Calculations with BLYP in SIESTA 5.4.2 give the lattice parameter c, density and mean nearest-neighbour distance of the 7 crystals of space group Pmm2 shown in the table.

```
crystal,c (Å),density (g/cm³),mean nearest-neighbour distance (Å)
HfHClO,5.7734,6.2,1.7482
ZrHClO,5.6947,3.9,1.7330
TiHClO,5.6321,3.0,1.7005
SnHClO,5.5097,3.7,1.8400
TaNb3C2N2,5.2776,9.1,2.2764
CoRu3,4.6935,11.0,2.6345
CaHf2PbO6,4.3043,7.8,2.1450
```

A larger mean nearest-neighbour distance tends to go with a smaller lattice parameter c. The tendency does not hold for HfHClO and TiHClO: the mean nearest-neighbour distance of HfHClO is larger (1.7482 Å against 1.7005 Å), while its lattice parameter c is larger (5.7734 Å against 5.6321 Å). In the series TiHClO 5.6321 Å, ZrHClO 5.6947 Å, HfHClO 5.7734 Å, where one element moves down a group of the periodic table, the lattice parameter c rises at each step. The 4 crystals that contain chlorine have a mean lattice parameter c of 5.6525 Å, the others one of 4.7585 Å.